# Effective hole mass, effective electron mass and mean nearest-neighbour distance of sheets that contain tellurium

The table below gives the calculated effective hole mass, effective electron mass and mean nearest-neighbour distance of 10 sheets that contain tellurium, obtained with rVV10 in the unnamed code.

| crystal | form | hole mass (mₑ) | electron mass (mₑ) | mean nearest-neighbour distance (Å) |
|---|---|---|---|---|
| CoMoTeO6 | 2 layers | 8.4 | 4.959 | 1.876 |
| MoTeS | 3 layers | 2.1 | 0.753 | 2.536 |
| WMoTe4 | single layer | 0.6 | 0.441 | 2.764 |
| WTe2 | single layer | 0.4 | 0.317 | 2.766 |
| SnSb2Te2Se2 | single layer | 0.3 | 0.103 | 2.975 |
| GeBi2Te4 | single layer | 0.5 | 0.102 | 3.064 |
| SnBiSbTe4 | single layer | 0.2 | 0.102 | 3.131 |
| BiSbTeSe2 | single layer | 0.5 | 0.092 | 2.953 |
| Bi3SbTe5Se | 2 layers | 0.2 | 0.084 | 3.044 |
| Bi2Te3 | 3 layers | 0.3 | 0.074 | 3.152 |

CoMoTeO6 has the largest effective electron mass in the table (4.959 mₑ), and Bi2Te3 the smallest effective electron mass (0.074 mₑ). Crystals with a larger mean nearest-neighbour distance tend to have a smaller effective electron mass. The tendency does not hold for SnBiSbTe4 against Bi3SbTe5Se: the mean nearest-neighbour distance is larger for SnBiSbTe4 (3.131 Å against 3.044 Å), whereas its effective electron mass is larger (0.102 mₑ against 0.084 mₑ). Averaged over the 3 crystals that contain molybdenum, the effective electron mass is 2.051 mₑ. For the others it is 0.125 mₑ.